### Table of mean nearest-neighbour distance and density for crystals of three elements

For 10 crystals of three elements, the mean nearest-neighbour distance and density were calculated with PET-OMat-S+D3(BJ), using UPET, and are collected in the table below.

| crystal | mean nearest-neighbour distance (Å) | density (g/cm³) |
|---|---|---|
| MgSiN2 (R3m) | 1.785 | 3.096 |
| ZnGeN2 (P3m1) | 1.880 | 5.910 |
| Cd6TeS5 (C2) | 2.561 | 5.006 |
| Ga3Sb2P (Imm2) | 2.462 | 5.223 |
| BiSb3Te6 (R-3m) | 3.041 | 6.838 |
| BaPbO3 (Imma) | 2.292 | 8.079 |
| MnHg2S3 (I-4m2) | 2.475 | 6.324 |
| Bi2Se2S (R-3m) | 2.875 | 7.398 |
| K3BiCl6 (Fm-3m) | 2.964 | 2.556 |
| CdZnS2 (P3m1) | 2.384 | 4.518 |

Comparing the density with the mean nearest-neighbour distance, no clear pattern appears in these data. The mean nearest-neighbour distance ranges from 1.785 Å for MgSiN2 to 3.041 Å for BiSb3Te6.